Values of work function, mean nearest-neighbour distance and surface energy were calculated for 19 films with (100) faces using LDA in CP2K and are tabulated here.

<table>
<tr><th>crystal</th><th>crystal structure</th><th>film</th><th>work function (eV)</th><th>mean nearest-neighbour distance (Å)</th><th>surface energy (J/m²)</th></tr>
<tr><td>ScBSe3(100)</td><td>I-4m2</td><td>7.2 Å</td><td>5.696</td><td>2.19</td><td>0.5</td></tr>
<tr><td>CuSe2(100)</td><td>Pnnm</td><td>5.0 Å</td><td>5.147</td><td>2.36</td><td>0.6</td></tr>
<tr><td>TlNi2S2(100)</td><td>I4/mmm</td><td>7.4 Å</td><td>4.706</td><td>2.35</td><td>0.7</td></tr>
<tr><td>NaAlSi(100)</td><td>P4/nmm</td><td>10.3 Å</td><td>3.726</td><td>2.67</td><td>0.8</td></tr>
<tr><td>Ag3Sn(100)</td><td>Pmmn</td><td>7.2 Å</td><td>4.834</td><td>2.89</td><td>0.9</td></tr>
<tr><td>Si2Ge2SnC(100)</td><td>Imm2</td><td>5.4 Å</td><td>4.865</td><td>2.14</td><td>0.9</td></tr>
<tr><td>Bi2SO2(100)</td><td>I4/mmm</td><td>5.7 Å</td><td>4.517</td><td>2.36</td><td>1.0</td></tr>
<tr><td>LaGa3Cu(100)</td><td>I4mm</td><td>4.2 Å</td><td>4.277</td><td>2.59</td><td>1.3</td></tr>
<tr><td>Al2Ni(100)</td><td>C2/m</td><td>6.4 Å</td><td>4.551</td><td>2.50</td><td>1.3</td></tr>
<tr><td>LaNi2P2(100)</td><td>I4/mmm</td><td>4.0 Å</td><td>3.709</td><td>2.31</td><td>1.6</td></tr>
<tr><td>LaNi2Ge2(100)</td><td>I4/mmm</td><td>6.2 Å</td><td>3.867</td><td>2.43</td><td>1.6</td></tr>
<tr><td>CaCo2P2(100)</td><td>I4/mmm</td><td>7.6 Å</td><td>4.301</td><td>2.25</td><td>1.7</td></tr>
<tr><td>ZrCuSiAs(100)</td><td>P4/nmm</td><td>3.6 Å</td><td>4.954</td><td>2.43</td><td>1.8</td></tr>
<tr><td>CoNi2Si6(100)</td><td>Immm</td><td>5.7 Å</td><td>5.058</td><td>2.28</td><td>1.9</td></tr>
<tr><td>TiSi(100)</td><td>Cmmm</td><td>7.3 Å</td><td>4.107</td><td>2.59</td><td>1.9</td></tr>
<tr><td>CoNiSi4(100)</td><td>Pmmn</td><td>5.7 Å</td><td>5.090</td><td>2.27</td><td>2.0</td></tr>
<tr><td>ZrTiSi2(100)</td><td>Pmn2_1</td><td>7.5 Å</td><td>4.001</td><td>2.47</td><td>2.2</td></tr>
<tr><td>NiGe(100)</td><td>Pnma</td><td>10.6 Å</td><td>4.623</td><td>2.31</td><td>2.3</td></tr>
<tr><td>Ti4CN(100)</td><td>I-4m2</td><td>6.2 Å</td><td>3.615</td><td>2.02</td><td>2.3</td></tr>
</table>

The mean nearest-neighbour distance and the work function show no clear relation in this table. Across the table, Ag3Sn(100) is at the top end of the mean nearest-neighbour distance range with 2.89 Å, and Ti4CN(100) is at the bottom end with 2.02 Å.